## A table of lattice parameter a, lattice parameter b and formation energy for crystals of space group P1 that contain sulfur

What we had here were 9 crystals of space group P1 that contain sulfur, and for each of them we calculated the lattice parameter a, lattice parameter b and formation energy with HSE06, using VASP 6.6.1.

```
crystal,a (Å),b (Å),formation energy (eV/atom)
Cu4SiGeS6,6.39,6.36,-0.4981
CdCu2GeS4,6.62,6.62,-0.5065
ZnCu2GeS4,6.51,6.52,-0.5639
Pt8SeS7,6.45,6.48,-0.5695
BeAg2SiS4,6.26,6.26,-0.6110
GaIn3S6,6.85,6.90,-0.6694
AlGa3Te2Se2S2,7.20,7.22,-0.7280
Ga3InS6,6.59,6.63,-0.7360
Al3GaTe2Se2S2,7.21,7.21,-0.8644
```

For lattice parameter b, the range ran from 6.26 Å for BeAg2SiS4 up to 7.22 Å for AlGa3Te2Se2S2. As a tendency rather than a strict rule, the crystals with the larger lattice parameters a also had the larger lattice parameters b.

CdCu2GeS4 and Ga3InS6 were among the cases that broke the trend. With 6.62 Å, CdCu2GeS4 had a lattice parameter a that was larger than the 6.59 Å of Ga3InS6, and still its lattice parameter b of 6.62 Å was smaller than the 6.63 Å of Ga3InS6. We grouped together the 4 crystals that contain gallium. Their lattice parameter b averaged 6.99 Å, while the other crystals averaged 6.45 Å.